This table presents the band gaps of 6 crystals of three elements. The values were computed with HSEsol using the unnamed code. The underlying structures are those obtained from an earlier relaxation with PBE. The mean atomic mass is not a result of the calculations but follows directly from the chemical formula.

| crystal | structure | mean atomic mass (u) | band gap (eV) |
|---|---|---|---|
| Cs2SnI6 | Fm-3m | 127.33 | 0.95 |
| SrLiN | P4_2/mmc | 36.19 | 1.09 |
| Ag4SO | P-43m | 79.92 | 1.76 |
| TiWO5 | Pmn2_1 | 44.53 | 2.40 |
| TiSn3O8 | Immm | 44.33 | 3.32 |
| NbAlO4 | C2/m | 30.65 | 5.04 |

The band gap is largest for NbAlO4, with 5.04 eV, and smallest for Cs2SnI6, with 0.95 eV. A larger band gap is usually accompanied by a lower mean atomic mass in this table. Not every pair follows the trend. TiWO5, whose band gap is larger than that of SrLiN (2.40 eV versus 1.09 eV), has a mean atomic mass of 44.53 u, which is higher than the 36.19 u found for SrLiN.